### Calculated Young's modulus, elastic constant C12 and elastic constant C11 for crystals of space group P3m1

For 18 crystals of space group P3m1, the Young's modulus, elastic constant C12 and elastic constant C11 were calculated with PBEsol using GPAW, and the results are given below.

\begin{tabular}{lrrr}
\hline
crystal & Young's modulus (GPa) & C12 (GPa) & C11 (GPa) \\
\hline
NbWSiC & 264.41 & 222.53 & 323.91 \\
HfMo2SiC4 & 142.06 & 194.36 & 299.34 \\
TiTaMo & 172.11 & 177.60 & 271.33 \\
TaNbC & 322.81 & 158.48 & 465.17 \\
WMoC & 412.11 & 152.67 & 526.54 \\
AlNiRh & 231.67 & 123.49 & 332.11 \\
HfWSi & 103.42 & 118.20 & 213.64 \\
TaSi3C4 & 297.05 & 116.97 & 432.89 \\
ZnSnN2 & 158.99 & 114.56 & 240.99 \\
Si3SnC4 & 347.73 & 102.93 & 402.38 \\
Zn4TeS3 & 79.10 & 50.12 & 111.81 \\
MgZnCd2S4 & 54.09 & 49.67 & 88.25 \\
Zn4TeSeS2 & 75.60 & 48.23 & 106.49 \\
Al2BAs3 & 118.06 & 45.82 & 142.01 \\
CuAgBr2 & 18.87 & 35.31 & 47.70 \\
ZnCd2Te3 & 44.53 & 32.03 & 69.10 \\
GeSn2Te2S & 68.60 & 25.57 & 90.42 \\
NaLi5As2 & 59.27 & 18.05 & 77.79 \\
\hline
\end{tabular}

A higher elastic constant C11 generally went together with a higher Young's modulus. One exception was HfMo2SiC4: its elastic constant C11 was higher than that of TiTaMo (299.34 GPa against 271.33 GPa), yet its Young's modulus was lower (142.06 GPa against 172.11 GPa). Averaged over the 6 crystals that contain carbon, the elastic constant C11 was 408.37 GPa. For the remaining crystals the mean was 149.30 GPa. WMoC had the highest elastic constant C11 in the table (526.54 GPa), and CuAgBr2 had the lowest elastic constant C11 (47.70 GPa).